We calculated the maximum shift of a host atom, density of states near the Fermi level and defect formation energy of 14 point defects in crystals that contain niobium with PBEsol in VASP 6.6.1. The results are collected in the table below.

```
crystal	crystal structure	defect	max. shift of a host atom (Å)	DOS within 0.4 eV of the Fermi level (states/eV per atom)	defect formation energy (eV)
NbCo2	cubic Laves	Nb vacancy, cell of 23 atoms	0.31	1.4	1.90
TiNbRu2	P4/mmm	Ti vacancy, cell of 31 atoms	0.08	0.6	2.10
BaNb2PbO6	Fm-3m	Pb-on-Nb antisite, cell of 30 atoms	0.89	0.2	4.35
NbVO4	P-42_1m	H interstitial, cell of 25 atoms	0.29	0.4	0.43
Ta5NbN6	Pmm2	Nb-on-Ta antisite (site 1 of 3), cell of 24 atoms	0.01	0.1	-0.04
Ti2TaNbAl12	Pmmm	Ta-on-Al antisite (site 1 of 6), cell of 32 atoms	0.07	0.3	0.87
Ta2NbWC4	P3m1	Nb-on-Ta antisite (site 1 of 2), cell of 32 atoms	0.01	0.3	0.04
TaNbN2	P-3m1	Nb vacancy, cell of 35 atoms	0.14	0.3	3.20
Ta2NbN3	Pmm2	N vacancy (site 2 of 4), cell of 23 atoms	0.09	0.2	3.77
NbC	I4/mmm	O interstitial, −0.8% biaxial strain in the (001) plane, cell of 33 atoms	0.29	0.3	2.07
TaNb2CN2	P-6m2	Nb-on-Ta antisite, +1.5% biaxial strain in the (0001) plane, cell of 24 atoms	0.01	0.4	-0.05
Ti2NbMoN4	P3m1	Nb-on-Ti antisite (site 1 of 2), cell of 32 atoms	0.03	0.5	0.65
Nb2C	Pnma	Nb interstitial, cell of 25 atoms	2.47	0.5	6.91
Hf2NbMoN4	P-6m2	Mo-on-Hf antisite, cell of 32 atoms	0.07	0.4	2.16
```

Among these crystals, the defect formation energy ranges from -0.05 eV for the Nb-on-Ta antisite in TaNb2CN2 to 6.91 eV for the Nb interstitial in Nb2C. The table shows a tendency for the maximum shift of a host atom to increase with the defect formation energy. Some crystals do not fit this tendency. Compare the Mo-on-Hf antisite in Hf2NbMoN4 and the H interstitial in NbVO4. The Mo-on-Hf antisite in Hf2NbMoN4 has the higher defect formation energy, 2.16 eV against 0.43 eV. Its maximum shift of a host atom, however, is smaller: 0.07 Å against 0.29 Å.

Two conventions apply to the defect energies: the defects are neutral, and atoms are exchanged with the pure elements.